This table gives calculated values of the layer spacing, mean nearest-neighbour distance, band gap and energy above the bulk for 10 sheets that contain selenium. The calculations used r2SCAN+D4 and were carried out in the unnamed plane-wave code.

| crystal | form | layer spacing (Å) | mean nearest-neighbour distance (Å) | band gap (eV) | energy above the bulk (J/m²) |
|---|---|---|---|---|---|
| In6Te2Se3S | 2 layers | 8.710 | 2.644 | 1.438 | 0.20 |
| In2TeSe | 3 layers | 8.714 | 2.743 | 0.892 | 0.21 |
| In2SeS | 2 layers | 8.176 | 2.584 | 1.658 | 0.21 |
| GaInSe2 | 2 layers | 8.348 | 2.556 | 1.488 | 0.22 |
| Ga3InSe4 | 3 layers | 8.211 | 2.474 | 1.597 | 0.23 |
| GaSe | 2 layers | 8.078 | 2.444 | 2.073 | 0.24 |
| Bi4SeS5 | 3 layers | 9.530 | 2.778 | 0.814 | 0.24 |
| MgSbSe3 | 3 layers | 6.919 | 2.546 | 1.371 | 0.25 |
| AlIn3Se4 | 4 layers | 4.886 | 2.543 | 1.698 | 0.31 |
| InSe | 3 layers | 4.749 | 2.666 | 1.730 | 0.35 |

- The values of the band gap span the interval between 0.814 eV, found for Bi4SeS5, and 2.073 eV, found for GaSe.
- Crystals with a larger layer spacing generally have a smaller band gap, although the relation is not strict.
- One deviation concerns Ga3InSe4 and MgSbSe3. The layer spacing is larger for Ga3InSe4, at 8.211 Å against 6.919 Å, but the band gap of Ga3InSe4, 1.597 eV, is larger than that of MgSbSe3, 1.371 eV.